The table lists the gap between filled and empty levels and defect formation energy of 8 point defects in crystals that contain tellurium, calculated with PBEsol in CP2K.

```
crystal	crystal structure	defect	gap between filled and empty levels (eV)	defect formation energy (eV)
Ge3TeSeS	Cm	O interstitial, cell of 25 atoms	0.000	-0.29
Ge2Sb2Te5	Cm	Sb-on-Ge antisite (site 1 of 2), cell of 36 atoms	0.000	0.05
InTlTe5	I-4	H interstitial, cell of 29 atoms	0.000	0.68
Cd3TeSeS	P3m1	Se interstitial, cell of 25 atoms	0.125	1.37
Sn2PbTe2Se	P3m1	Pb-on-Sn antisite (next to 6 Te), cell of 24 atoms	0.144	-0.05
MoTe2	–	Te-on-Mo antisite, sheet, cell of 36 atoms	0.156	3.75
Sc2GeTe3Se	Imm2	Te vacancy (site 1 of 3), cell of 34 atoms	0.302	2.01
MgZn6Te7	R3m	Te vacancy (site 3 of 7), cell of 41 atoms	0.941	2.92
```

A higher defect formation energy tends to go with a larger gap between filled and empty levels. The H interstitial in InTlTe5 and the Pb-on-Sn antisite in Sn2PbTe2Se are an exception. With 0.68 eV against -0.05 eV, the H interstitial in InTlTe5 has the higher defect formation energy, yet its gap between filled and empty levels of 0.000 eV is smaller than the 0.144 eV of the Pb-on-Sn antisite in Sn2PbTe2Se.